Minimum optical phonon frequency, density and shear modulus for crystals of space group R3m that contain oxygen

For 6 crystals of space group R3m that contain oxygen, the minimum optical phonon frequency, density and shear modulus were calculated in SevenNet 0.13.0 with SevenNet-0+D3(BJ). The results are tabulated here.

| crystal | min. optical phonon at Γ (cm⁻¹) | density (g/cm³) | shear modulus (GPa) |
|---|---|---|---|
| LaScSb2O6 | -64.1 | 4.856 | 13.05 |
| MgZn6O7 | 41.2 | 5.172 | 36.31 |
| ZnGaTlO4 | 69.7 | 7.615 | 40.36 |
| AlInCdO4 | 65.0 | 6.044 | 31.61 |
| Mg2Zn2CdO5 | 42.0 | 4.785 | 31.54 |
| ScInO3 | 105.7 | 5.305 | 52.99 |

ScInO3 has the highest shear modulus in the table (52.99 GPa), and LaScSb2O6 has the lowest shear modulus (13.05 GPa). Where the minimum optical phonon frequency is higher, the shear modulus is usually higher too. AlInCdO4 runs against this: its minimum optical phonon frequency is higher than that of MgZn6O7 (65.0 cm⁻¹ against 41.2 cm⁻¹), yet its shear modulus is lower (31.61 GPa against 36.31 GPa). Phonon frequencies in the table that are negative are imaginary frequencies. Where one appears, the structure is unstable as given. These calculations do not show whether all of these crystals can be made. Some exist only on paper.